Listed are 8 crystals that contain nitrogen together with their bulk modulus and formation energy. The values were calculated in SevenNet 0.13.0 with SevenNet-l3i5. The mean atomic mass in the table is not a result of the calculations but follows directly from the chemical formula.

```
crystal            bulk modulus (GPa)  mean atomic mass (u)  formation energy (eV/atom)
HfSiN2O (Cc)                   146.40                  50.1                      −1.890
ScGaN2 (P3m1)                  150.18                  35.7                      −1.034
ScN (zinc blende)              146.75                  29.5                      −1.651
Ti2CrN3 (Immm)                 239.58                  31.6                      −1.294
TiMoN2 (P6_3/mmc)              253.36                  43.0                      −0.953
HfMo2N3 (P-6m2)                295.56                  68.7                      −0.728
YSc2GaN4 (R-3m)                182.75                  38.1                      −1.373
Y4AlN5 (R-3m)                  166.88                  45.3                      −1.491
```

- For most pairs of crystals in the table, the one with the higher bulk modulus also has the higher formation energy.
- One departure from this pattern concerns YSc2GaN4 and ScGaN2. The bulk modulus of YSc2GaN4 is higher (182.75 GPa against 150.18 GPa), while its formation energy is lower (−1.373 eV/atom against −1.034 eV/atom).
- At the upper end of the bulk modulus values stands HfMo2N3, with 295.56 GPa. At the lower end stands HfSiN2O, with 146.40 GPa.
- For the subset of 3 crystals that contain scandium, the average bulk modulus amounts to 159.89 GPa, whereas the other crystals give an average of 220.36 GPa.